Calculated minimum direct gap, density and volume per atom of crystals that contain caesium

The table lists the minimum direct gap, density and volume per atom of 15 crystals that contain caesium, calculated with optB88-vdW in CP2K 2026.2. Whether every crystal listed here can be made is not determined by these calculations, and some are known only as calculated structures.

| crystal | structure | minimum direct gap (eV) | density (g/cm³) | volume per atom (Å³) |
|---|---|---|---|---|
| CsRbIBr | P4/mmm | 3.736 | 3.521 | 50.13 |
| CsI | CsCl type | 3.836 | 4.471 | 48.25 |
| CsI3 | Pnma | 1.627 | 4.444 | 47.99 |
| CsPbI2Br | Pmmm | 2.419 | 4.809 | 46.53 |
| Cs2HfI6 | Fm-3m | 2.113 | 5.010 | 44.40 |
| CsCl | CsCl type | 5.188 | 3.942 | 35.45 |
| CsAlTeSe | Fmmm | 2.290 | 4.410 | 34.50 |
| CsH | rock salt | 2.292 | 3.483 | 31.92 |
| Cs2NaSbCl6 | Fm-3m | 3.180 | 3.303 | 31.34 |
| CsLuCdSe3 | Cmcm | 2.006 | 5.846 | 31.11 |
| CsRbNaYCl6 | F-43m | 5.086 | 2.979 | 30.26 |
| Cs2PtC2 | P-3m1 | 1.252 | 5.405 | 29.80 |
| Cs2PtCl6 | Fm-3m | 1.729 | 4.243 | 29.29 |
| CsYS2 | R-3m | 2.797 | 4.128 | 28.76 |
| CsLuS2 | R-3m | 2.794 | 5.593 | 27.61 |

The largest volume per atom belongs to CsRbIBr (50.13 Å³), the smallest volume per atom to CsLuS2 (27.61 Å³). Between the minimum direct gap and the volume per atom there is no clear relation in this data. Mean volume per atom: 47.46 Å³ for the 5 crystals that contain iodine, 31.00 Å³ for the rest.